Calculations with PBE in GPAW gave the distance to the site's neighbours, maximum atomic spin moment and maximum gap near the Fermi level shown below for 11 point defects in crystals that contain calcium.

```
crystal	crystal structure	defect	mean distance to neighbours (Å)	max. spin moment of an atom (μB)	max. gap near the Fermi level (eV)
Na3CaYSe4	P-43m	Ti-doped, cell of 36 atoms	2.5592	0.8	1.7
CaV2O6	C2/m	16.7% Mo	1.8834	0.4	2.6
Ca3SiO5	R3m	Na-doped, cell of 27 atoms	2.5024	0.3	3.1
CaH2	Pnma	Cu-doped, cell of 24 atoms	2.2543	0.3	1.2
CaMgF4	P4/mmm	Bi-doped, cell of 24 atoms	2.4918	0.3	4.6
Rb2CaSnCl6	R3	Ba-doped, cell of 30 atoms	3.1880	0.2	2.5
CaF2	fluorite	La-doped, cell of 24 atoms	2.5012	0.2	6.7
CaCeZr2O7	Imma	La-doped, cell of 44 atoms	2.4551	0.2	1.0
CaPdBr6	R-3	Ag-doped, cell of 32 atoms	2.6447	0.2	0.5
SrCaF4	P4/mmm	Y-doped, cell of 24 atoms	2.3557	0.2	6.4
CaCu2O2	I4_1/amd	12.5% N	1.8379	0.2	1.2
```

The maximum atomic spin moment does not follow the distance to the site's neighbours in any clear way here. The distance to the site's neighbours is largest for Ba-doped Rb2CaSnCl6, at 3.1880 Å, and smallest for CaCu2O2 with 12.5% N, at 1.8379 Å. For the 4 crystals that contain oxygen, the mean distance to the site's neighbours is 2.1697 Å, compared with 2.5707 Å for the others.